Scope: 12 crystals that contain carbon. Quantities: volume per atom, density and density of states near the Fermi level. All were calculated with r2SCAN in VASP.

| crystal | volume per atom (Å³) | density (g/cm³) | DOS within 0.2 eV of the Fermi level (states/eV per atom) |
|---|---|---|---|
| Si4C (R3m) | 15.92 | 2.59 | 0.1 |
| ZrC (P6_3/mmc) | 15.43 | 5.55 | 0.1 |
| Hf2CN (R3m) | 15.09 | 10.54 | 0.3 |
| Si3C (R3m) | 14.65 | 2.73 | 0.2 |
| Si3GeC2 (I-4m2) | 13.20 | 3.79 | 0.2 |
| Zr2NbWC4 (C2/m) | 11.78 | 8.94 | 0.3 |
| Zr2Ti2CN3 (R-3m) | 11.00 | 6.27 | 0.3 |
| TiTa2NbC4 (Cmmm) | 10.94 | 10.45 | 0.3 |
| TiNbW2C4 (Pmm2) | 10.84 | 10.65 | 0.5 |
| Mg2Co3Ni3C2 (P-4m2) | 10.61 | 6.66 | 0.6 |
| ZrV3C4 (R-3m) | 9.92 | 6.11 | 0.5 |
| Ti2CN (Pmmn) | 9.84 | 5.14 | 0.3 |

The trend is positive. Crystals whose density of states near the Fermi level is higher usually show a higher density. An exception: ZrV3C4 has a higher density of states near the Fermi level than Hf2CN (0.5 states/eV per atom, 0.3 states/eV per atom), but a lower density (6.11 g/cm³, 10.54 g/cm³).